**Elastic constant C11, volume per atom and longitudinal speed of sound of crystals that contain silicon**

In this experiment 16 crystals that contain silicon were calculated with PBEsol in the unnamed plane-wave code, and their elastic constant C11, volume per atom and longitudinal speed of sound are set out below.

| crystal | structure | C11 (GPa) | volume per atom (Å³) | longitudinal speed of sound (km/s) |
|---|---|---|---|---|
| VSiO4 | I4_1md | 523.5 | 8.729 | 10.191 |
| PtRhSi | half-Heusler | 436.2 | 14.645 | 5.315 |
| Ti2IrSi2 | P4/mbm | 393.1 | 14.372 | 6.746 |
| NbSi2 | P6_422 | 373.7 | 14.384 | 8.213 |
| Ca2SiGeO6 | Fm-3m | 359.8 | 9.749 | 9.210 |
| VMoSi2C4 | P3m1 | 352.0 | 11.026 | 8.439 |
| WSiC2 | P-4m2 | 350.0 | 11.693 | 6.176 |
| SnSiO4 | P-42_1m | 297.4 | 9.887 | 8.237 |
| Pt4SiGe | P4/mmm | 292.8 | 15.880 | 4.412 |
| TiNiSi | half-Heusler | 290.6 | 13.994 | 7.581 |
| Zr3Ti3SiGe2 | P-62m | 257.9 | 17.490 | 6.407 |
| NbRuSi | half-Heusler | 252.8 | 16.727 | 6.077 |
| Nb2CoNi2Si4 | P3m1 | 242.3 | 14.327 | 6.441 |
| Si2Ge2SnC | P3m1 | 172.6 | 19.359 | 5.919 |
| Si3Sn | P3m1 | 128.5 | 23.253 | 5.950 |
| CdAg2SiTe4 | I-42m | 61.3 | 30.519 | 3.407 |

The highest longitudinal speed of sound belongs to VSiO4 (10.191 km/s) and the lowest to CdAg2SiTe4 (3.407 km/s). On the whole, the volume per atom is smaller where the longitudinal speed of sound is higher. NbSi2 and WSiC2 do not fit the pattern. With 8.213 km/s, NbSi2 has a higher longitudinal speed of sound than WSiC2 with 6.176 km/s, yet the volume per atom of NbSi2 (14.384 Å³) is larger than that of WSiC2 (11.693 Å³).